I ran PBEsol calculations in VASP 6.6.1 on 9 crystals of space group I-42m, and the table below collects their longitudinal speed of sound, band gap, formation energy and elastic constant C11.

\begin{tabular}{lrrrr}
\hline
crystal & longitudinal speed of sound (km/s) & band gap (eV) & formation energy (eV/atom) & C11 (GPa) \\
\hline
GaTlCu2S4 & 4.540 & 0.00 & -0.43 & 99 \\
K2HgSnTe4 & 2.360 & 0.32 & -0.55 & 32 \\
Rb2HgSnTe4 & 2.190 & 0.46 & -0.55 & 30 \\
Cs2HgSnTe4 & 2.084 & 0.55 & -0.57 & 27 \\
Al4CSN2 & 9.575 & 0.76 & -0.91 & 233 \\
AlCd2CuTe4 & 3.598 & 0.80 & -0.32 & 64 \\
ZnAl2SiAs4 & 5.543 & 1.20 & -0.30 & 111 \\
MgZn3Se4 & 4.389 & 1.52 & -0.79 & 80 \\
Rb3TaO8 & 3.309 & 3.17 & -1.52 & 76 \\
\hline
\end{tabular}

Of all entries, Al4CSN2 shows the highest elastic constant C11, 233 GPa. At the other end is Cs2HgSnTe4, with 27 GPa. Crystals with a higher elastic constant C11 mostly have a higher longitudinal speed of sound as well, though not in every case.

Rb3TaO8 and AlCd2CuTe4 do not fit the tendency. With 76 GPa against 64 GPa, Rb3TaO8 has the higher elastic constant C11, while its longitudinal speed of sound of 3.309 km/s is lower than the 3.598 km/s of AlCd2CuTe4. The 4 crystals that contain tellurium have a mean elastic constant C11 of 38 GPa. The others average 120 GPa. I expect these band gaps to be smaller than measured ones, as is usual with PBEsol.